The following table contains calculated values of change in volume per atom and substitution energy for 9 zinc-doped crystals. The calculations were carried out in Quantum ESPRESSO with PBEsol.

```
crystal   crystal structure                                                               defect  change in volume (%)  substitution energy (eV)
Au                   I4/mmm  Zn-doped, +1.6% biaxial strain in the (001) plane, cell of 27 atoms                −0.973                      −0.5
Rh                      fcc                                           Zn-doped, cell of 27 atoms                −0.031                      −0.3
Ti2InN             P6_3/mmc                                           Zn-doped, cell of 32 atoms                −1.041                       0.1
AlInAs2               P-4m2                                           Zn-doped, cell of 32 atoms                −1.532                       0.5
AlNi              CsCl type                                           Zn-doped, cell of 32 atoms                −0.181                       0.8
AlPt                  P2_13                                           Zn-doped, cell of 32 atoms                −0.004                       1.2
GaIn2N3                P3m1                                           Zn-doped, cell of 36 atoms                −0.085                       2.1
Co2NiSi6              P-3m1                                           Zn-doped, cell of 36 atoms                 1.583                       2.7
RbMgBO3            P6_3/mmc                                           Zn-doped, cell of 36 atoms                 4.824                       5.0
```

The highest substitution energy in the table is found for Zn-doped RbMgBO3 (5.0 eV), and the lowest substitution energy for Zn-doped Au (−0.5 eV). It can be seen that change in volume per atom and substitution energy mostly rise together: the crystals with a larger change in volume per atom usually have a higher substitution energy. Not all crystals follow the trend, as Zn-doped Au and Zn-doped AlInAs2 show. The change in volume per atom is larger for Zn-doped Au (−0.973 % versus −1.532 %), but the substitution energy of Zn-doped Au, −0.5 eV, is lower than that of Zn-doped AlInAs2, 0.5 eV. Neutral defects are assumed, and the defect energies are calculated for atoms exchanged with the pure elements.